For 9 crystals of space group I2_12_12_1, the minimum direct gap, transverse speed of sound and lattice parameter a were calculated with PBEsol using VASP. The results are collected in the following table.

<table>
<tr><th>crystal</th><th>minimum direct gap (eV)</th><th>transverse speed of sound (km/s)</th><th>a (Å)</th></tr>
<tr><td>SiSn</td><td>0.20</td><td>2.84</td><td>5.9640</td></tr>
<tr><td>ZnSiSbAs</td><td>0.29</td><td>2.70</td><td>5.7906</td></tr>
<tr><td>ZnSiSbP</td><td>0.37</td><td>2.96</td><td>5.6297</td></tr>
<tr><td>SiGe</td><td>0.60</td><td>3.79</td><td>5.5432</td></tr>
<tr><td>AlGaSbAs</td><td>0.70</td><td>2.71</td><td>5.9105</td></tr>
<tr><td>MgSiAsP</td><td>1.08</td><td>3.13</td><td>5.7884</td></tr>
<tr><td>ZnSiAsP</td><td>1.09</td><td>3.45</td><td>5.4489</td></tr>
<tr><td>AlAgSeS</td><td>1.48</td><td>1.67</td><td>5.6831</td></tr>
<tr><td>PNO</td><td>5.55</td><td>4.45</td><td>4.4752</td></tr>
</table>

The lattice parameter a and the transverse speed of sound show a broad tendency to run in opposite directions. Crystals with a larger lattice parameter a mostly have a lower transverse speed of sound. A counterexample is provided by SiSn and AlAgSeS. The former has the larger lattice parameter a, 5.9640 Å as opposed to 5.6831 Å, but the higher transverse speed of sound, 2.84 km/s as opposed to 1.67 km/s. A similar lattice parameter a does not imply a similar transverse speed of sound. For ZnSiSbP and AlAgSeS, the lattice parameter a is 5.6297 Å and 5.6831 Å, respectively, while the transverse speed of sound is 2.96 km/s and 1.67 km/s. Of all crystals listed, PNO shows the highest transverse speed of sound (4.45 km/s). At the other end of the range stands AlAgSeS, with 1.67 km/s. For the rest of the table the mean transverse speed of sound is 2.74 km/s, whereas for the 4 crystals that contain phosphorus it is 3.50 km/s.